## Calculated work function and density of states near the Fermi level of films with (100) faces

Listed below are 7 films with (100) faces together with their work function and density of states near the Fermi level. Each value is the result of an RPBE calculation performed in PySCF. Prior to these calculations, all structures were relaxed with PBEsol.

| crystal | crystal structure | film | work function (eV) | DOS within 0.2 eV of the Fermi level (states/eV per atom) |
|---|---|---|---|---|
| TaMo2(100) | Fmmm | 7.9 Å | 3.474 | 1.1 |
| In2WMoAs2(100) | C2/m | 9.3 Å | 3.970 | 0.7 |
| TaPt4Si2Ge(100) | – | 7 Å, Ta at the surface | 4.250 | 0.4 |
| MoAs2(100) | I4/mmm | 8.4 Å | 4.270 | 0.8 |
| GaMoAs(100) | I4mm | 4.9 Å | 4.452 | 0.5 |
| Pt2SiGe(100) | – | 7 Å, Ge at the surface | 4.605 | 0.4 |
| Pt4Si2GeSn(100) | – | 7 Å, Sn at the surface | 4.614 | 0.4 |

With a work function of 4.250 eV, TaPt4Si2Ge(100) is close to MoAs2(100) (4.270 eV). Their densities of states near the Fermi level, however, are clearly different: 0.4 states/eV per atom for TaPt4Si2Ge(100) and 0.8 states/eV per atom for MoAs2(100). Across the table, the density of states near the Fermi level tends to decrease as the work function increases, though not in every case. One departure from the trend concerns GaMoAs(100) and TaPt4Si2Ge(100). With a work function of 4.452 eV, GaMoAs(100) lies above TaPt4Si2Ge(100) at 4.250 eV, but its density of states near the Fermi level, 0.5 states/eV per atom, is higher than that of TaPt4Si2Ge(100), 0.4 states/eV per atom. Among the crystals in the table, 4 contain molybdenum. Their mean density of states near the Fermi level is 0.8 states/eV per atom, while that of the rest is 0.4 states/eV per atom.